## A table of germanium vacancies with maximum shift of a host atom and outward shift of the neighbours

So we have 14 germanium vacancies. For each, the table shows the maximum shift of a host atom and outward shift of the neighbours, calculated with PBEsol. The code was GPAW.

```json
[
  {"crystal": "Nb3Ge", "crystal structure": "Pm-3n", "defect": "Ge vacancy, cell of 31 atoms", "max. shift of a host atom (Å)": 0.021, "mean outward shift of neighbours (Å)": 0.0},
  {"crystal": "Ge3Sn3N8", "crystal structure": "R-3m", "defect": "Ge vacancy (6-fold site), cell of 27 atoms", "max. shift of a host atom (Å)": 0.119, "mean outward shift of neighbours (Å)": 0.1},
  {"crystal": "TiSiGe", "crystal structure": "Fdd2", "defect": "Ge vacancy, cell of 35 atoms", "max. shift of a host atom (Å)": 0.137, "mean outward shift of neighbours (Å)": 0.0},
  {"crystal": "Ge4TeSe3", "crystal structure": "R3m", "defect": "Ge vacancy (3-fold site), cell of 31 atoms", "max. shift of a host atom (Å)": 0.156, "mean outward shift of neighbours (Å)": 0.1},
  {"crystal": "Si2GeN4", "crystal structure": "P2_1/m", "defect": "Ge vacancy, cell of 27 atoms", "max. shift of a host atom (Å)": 0.161, "mean outward shift of neighbours (Å)": 0.1},
  {"crystal": "HfGeO4", "crystal structure": "I4_1/a", "defect": "Ge vacancy, cell of 23 atoms", "max. shift of a host atom (Å)": 0.183, "mean outward shift of neighbours (Å)": 0.2},
  {"crystal": "SiGe6Sn", "crystal structure": "P3m1", "defect": "Ge vacancy (site 2 of 6), cell of 31 atoms", "max. shift of a host atom (Å)": 0.363, "mean outward shift of neighbours (Å)": -0.3},
  {"crystal": "Si2GeC", "crystal structure": "Pm", "defect": "Ge vacancy (site 3 of 3), cell of 23 atoms", "max. shift of a host atom (Å)": 0.435, "mean outward shift of neighbours (Å)": -0.3},
  {"crystal": "SrGe2", "crystal structure": "CdI2 type", "defect": "Ge vacancy, cell of 26 atoms", "max. shift of a host atom (Å)": 0.440, "mean outward shift of neighbours (Å)": -0.4},
  {"crystal": "SiGe9", "crystal structure": "R3m", "defect": "Ge vacancy (site 2 of 9), cell of 29 atoms", "max. shift of a host atom (Å)": 0.448, "mean outward shift of neighbours (Å)": -0.4},
  {"crystal": "Si4Ge3C", "crystal structure": "R3m", "defect": "Ge vacancy (site 2 of 3), cell of 31 atoms", "max. shift of a host atom (Å)": 0.454, "mean outward shift of neighbours (Å)": -0.3},
  {"crystal": "Si7Ge7Sn2", "crystal structure": "C2", "defect": "Ge vacancy (site 1 of 4), cell of 31 atoms", "max. shift of a host atom (Å)": 0.674, "mean outward shift of neighbours (Å)": -0.5},
  {"crystal": "SiGe2Sn", "crystal structure": "P3m1", "defect": "Ge vacancy (next to 3 Ge and 1 Sn), cell of 31 atoms", "max. shift of a host atom (Å)": 0.718, "mean outward shift of neighbours (Å)": -0.3},
  {"crystal": "Si7Ge", "crystal structure": "R3", "defect": "Ge vacancy, cell of 31 atoms", "max. shift of a host atom (Å)": 1.186, "mean outward shift of neighbours (Å)": -0.5}
]
```

- Which crystal has the largest maximum shift of a host atom? That's the Ge vacancy in Si7Ge, at 1.186 Å. The smallest belongs to the Ge vacancy in Nb3Ge, at 0.021 Å.
- Now compare the outward shift of the neighbours with the maximum shift of a host atom. A larger outward shift of the neighbours mostly comes with a smaller maximum shift of a host atom.
- But look at the Ge vacancy in HfGeO4 and the Ge vacancy in Nb3Ge. The Ge vacancy in HfGeO4 has the larger outward shift of the neighbours, 0.2 Å against 0.0 Å. Yet its maximum shift of a host atom is larger: 0.183 Å against 0.021 Å.
- There are 9 crystals here that contain silicon. On average their maximum shift of a host atom is 0.508 Å, against 0.184 Å for the remaining ones.